The table below lists the lattice parameter c, bulk modulus and maximum zone-centre phonon frequency without LO shift of 12 crystals of space group R3c that contain oxygen. All values were calculated with SevenNet-l3i5 in SevenNet.

| crystal | c (Å) | bulk modulus (GPa) | max. phonon at Γ, no LO shift (cm⁻¹) |
|---|---|---|---|
| ZrZnO3 | 14.576 | 145.19 | 706.7 |
| ZrNiO3 | 14.494 | 163.00 | 694.3 |
| HfMnO3 | 14.444 | 168.58 | 722.5 |
| HfZnO3 | 14.426 | 146.49 | 726.7 |
| HfNiO3 | 14.366 | 175.44 | 703.3 |
| MnSnO3 | 14.335 | 151.95 | 627.0 |
| NiSnO3 | 14.212 | 160.97 | 650.6 |
| InFeO3 | 14.177 | 163.96 | 610.5 |
| GdGaO3 | 13.536 | 129.56 | 643.5 |
| AlInO3 | 13.533 | 167.32 | 668.5 |
| RuBiO3 | 13.343 | 138.29 | 548.4 |
| AlGaO3 | 13.340 | 211.18 | 684.5 |

As a rule, crystals with a larger lattice parameter c also have a higher maximum zone-centre phonon frequency without LO shift, though the tendency is not strict. Compare MnSnO3 with AlGaO3: the lattice parameter c of MnSnO3 is larger (14.335 Å against 13.340 Å), while its maximum zone-centre phonon frequency without LO shift is lower (627.0 cm⁻¹ against 684.5 cm⁻¹). This runs against the tendency. The lattice parameter c ranges from 13.340 Å for AlGaO3 to 14.576 Å for ZrZnO3.